# Crystals that contain zirconium: minimum optical phonon frequency, formation energy and maximum zone-centre phonon frequency without LO shift from calculations

The table below lists 9 crystals that contain zirconium with their minimum optical phonon frequency, formation energy and maximum zone-centre phonon frequency without LO shift. All of these values come from PET-OMAD-S calculations run in UPET.

<table>
<tr><th>crystal</th><th>structure</th><th>min. optical phonon at Γ (cm⁻¹)</th><th>formation energy (eV/atom)</th><th>max. phonon at Γ, no LO shift (cm⁻¹)</th></tr>
<tr><td>CaLa2Zr</td><td>P-3m1</td><td>-53.3</td><td>0.1563</td><td>132</td></tr>
<tr><td>Zr2Au</td><td>I4/mmm</td><td>88.1</td><td>-0.4312</td><td>208</td></tr>
<tr><td>Zr4Pt7Ge6</td><td>Im-3m</td><td>-42.4</td><td>-0.7912</td><td>247</td></tr>
<tr><td>ZrSi5N8</td><td>F-43m</td><td>228.6</td><td>-1.0751</td><td>1048</td></tr>
<tr><td>ZrV2N3</td><td>P-3m1</td><td>137.2</td><td>-1.3839</td><td>606</td></tr>
<tr><td>ZrSiGeN4</td><td>I2_12_12_1</td><td>94.5</td><td>-0.9287</td><td>843</td></tr>
<tr><td>ZrHfSiGe</td><td>Pmm2</td><td>-59.2</td><td>-0.5935</td><td>341</td></tr>
<tr><td>Zr3HfSi4</td><td>Pmm2</td><td>-116.5</td><td>-0.6162</td><td>362</td></tr>
<tr><td>ZrNbSiGe</td><td>Pmmm</td><td>-52.3</td><td>-0.4779</td><td>349</td></tr>
</table>

In general, a higher maximum zone-centre phonon frequency without LO shift comes with a lower formation energy in this table, with some exceptions. Not every pair fits. For ZrNbSiGe the maximum zone-centre phonon frequency without LO shift is 349 cm⁻¹ and for Zr4Pt7Ge6 it is 247 cm⁻¹, so ZrNbSiGe is ahead there. Its formation energy, however, is higher: -0.4779 eV/atom for ZrNbSiGe, -0.7912 eV/atom for Zr4Pt7Ge6. If you scan the formation energy column, the top value belongs to CaLa2Zr with 0.1563 eV/atom and the bottom value to ZrV2N3 with -1.3839 eV/atom. A quick reading rule for phonon tables like this one is that negative means imaginary. An imaginary frequency, in turn, means the structure is not stable in the form we gave it.